## Table of mean nearest-neighbour distance and maximum atomic spin moment, films that contain copper

Calculated values of mean nearest-neighbour distance and maximum atomic spin moment follow for 15 films that contain copper. Method: PBEsol. Program: VASP 6.6.1.

```
crystal          crystal structure                     film  mean nearest-neighbour distance (Å)  max. spin moment of an atom (μB)
Co2Cu3(0001)                     –  10 Å, Co at the surface                                 2.50                             1.720
MgFeCuMo(110)                 P4mm                    3.7 Å                                 2.48                             2.591
CoCu3(111)              Cu3Au type                    8.2 Å                                 2.48                             1.526
NiCu2(001)                       –  11 Å, Ni at the surface                                 2.48                             0.449
CoCu5(001)                    P2/m                   18.5 Å                                 2.47                             1.373
Ni2Cu(0001)                      –  12 Å, Cu at the surface                                 2.44                             0.623
AlCoCu3(001)                     –  10 Å, Co at the surface                                 2.42                             1.123
NiCu3(11-20)                  R-3m                    3.7 Å                                 2.40                             0.531
CoCu(11-20)                WC type                    9.9 Å                                 2.38                             1.807
Co3CuAg2(11-20)                  –   8 Å, Cu at the surface                                 2.37                             1.778
Co3Cu2(001)                   C2/m                    3.9 Å                                 2.35                             1.699
AlCoCu(110)           half-Heusler                    5.8 Å                                 2.33                             1.290
VCuTeO(100)                 P4/nmm                    3.6 Å                                 2.16                             1.864
CuSnO2(100)                   I4mm                    7.7 Å                                 2.00                             0.319
Mg4CuO5(10-10)                   –  14 Å, Cu at the surface                                 1.93                             0.554
```

Knowing the mean nearest-neighbour distance of a crystal in this table does not help predict its maximum atomic spin moment. The mean nearest-neighbour distance of NiCu3(11-20) is 2.40 Å, close to the 2.38 Å of CoCu(11-20). The maximum atomic spin moment is not close: 0.531 μB for NiCu3(11-20), 1.807 μB for CoCu(11-20).